**Crystals with the bcc structure, lattice parameter a and density**

This table holds calculated lattice parameter a and density for 13 crystals with the bcc structure. The method was PBEsol+D4, and the program was the unnamed code.

```
crystal  a (Å)  density (g/cm³)
Fe        2.77              8.7
V         2.95              6.6
Mo        3.12             10.5
W         3.14             19.7
Ti        3.20              4.9
Ag        3.20             10.9
Nb        3.27              8.9
Ta        3.27             17.2
Li        3.42              0.6
Cd        3.45              9.1
Tl        3.81             12.2
Bi        3.88             11.9
Gd        3.92              8.7
```

Knowing the density of a crystal here says little about its lattice parameter a. Of all entries, W has the highest density (19.7 g/cm³) and Li the lowest (0.6 g/cm³).